### Crystals that contain beryllium and their mean nearest-neighbour distance and density

Calculations with PET-MAD-S 1.6+D3(BJ) in UPET 0.3.1 gave the mean nearest-neighbour distance and density of 17 crystals that contain beryllium. The table shows the results. The formula alone gives the mean atomic mass. No calculation is needed for it.

| crystal | structure | mean nearest-neighbour distance (Å) | density (g/cm³) | mean atomic mass (u) |
|---|---|---|---|---|
| Be2HgTe2Se | Imm2 | 2.4304 | 6.327 | 92 |
| ZnBe3Cd2Te3Se3 | P31m | 2.3668 | 5.371 | 78 |
| Zn2BeHg3S6 | Cm | 2.3018 | 6.056 | 78 |
| Lu2BeP2S | P-6m2 | 2.3458 | 5.484 | 75 |
| BeIBr | Ima2 | 2.2656 | 3.886 | 72 |
| ZnBeTeSe | Pmm2 | 2.4529 | 5.080 | 70 |
| BeTe | R-3m | 2.4588 | 4.862 | 68 |
| BeTe | zinc blende | 2.4342 | 5.108 | 68 |
| Be4Te3Se | P-43m | 2.3315 | 4.967 | 62 |
| BeBr2 | Ibam | 2.1880 | 3.517 | 56 |
| Be3HgSe2S2 | Pmm2 | 2.2106 | 5.182 | 56 |
| Be2TeSe | P-4m2 | 2.2991 | 4.791 | 56 |
| BeIn2P2S | P-6m2 | 2.3340 | 4.109 | 55 |
| Be4TeSe3 | P-43m | 2.2633 | 4.573 | 50 |
| MgBeSe2 | P3m1 | 2.3117 | 3.739 | 48 |
| BeSe | zinc blende | 2.2227 | 4.321 | 44 |
| Sc2BeP2S | P-6m2 | 2.3038 | 2.545 | 32 |

In this table, the density of Be2HgTe2Se is the highest, at 6.327 g/cm³. That of Sc2BeP2S is the lowest, at 2.545 g/cm³. The density and the mean atomic mass tend to rise together. A higher density usually goes with a higher mean atomic mass. Be3HgSe2S2 and BeIBr go against this trend. Be3HgSe2S2 has the higher density of the two, 5.182 g/cm³ against 3.886 g/cm³. Yet its mean atomic mass is lower: 56 u against 72 u. The volume per atom of BeIBr is 30.74 Å³, against 18.01 Å³ for Be3HgSe2S2. This explains why BeIBr is the less dense of the two, even with its heavier atoms.